We consider 6 crystals that contain sulfur. For each of them, shear modulus, mean nearest-neighbour distance, Debye temperature and bulk modulus were calculated with MS2, using GPAW.

```
crystal     structure  shear modulus (GPa)  mean nearest-neighbour distance (Å)  elastic Debye temperature (K)  bulk modulus (GPa)
CsLi3S2         P-3m1                  4.0                                2.498                          153.3                8.28
LiAgS    half-Heusler                 17.3                                2.586                          249.9               57.93
PbS         rock salt                 32.0                                2.969                          229.2               59.40
LaS         rock salt                 42.0                                2.930                          309.4               86.56
CeS         rock salt                 51.1                                2.823                          332.9               94.84
GeS         rock salt                 51.6                                2.690                          415.7               70.42
```

Next we compare the Debye temperature with the shear modulus. Crystals with a higher Debye temperature mostly have a higher shear modulus as well. An example against the trend is LiAgS compared with PbS. With 249.9 K against 229.2 K, LiAgS has the higher Debye temperature. Its shear modulus, however, is lower: 17.3 GPa against 32.0 GPa. The highest Debye temperature in the table belongs to GeS, at 415.7 K. The lowest belongs to CsLi3S2, at 153.3 K.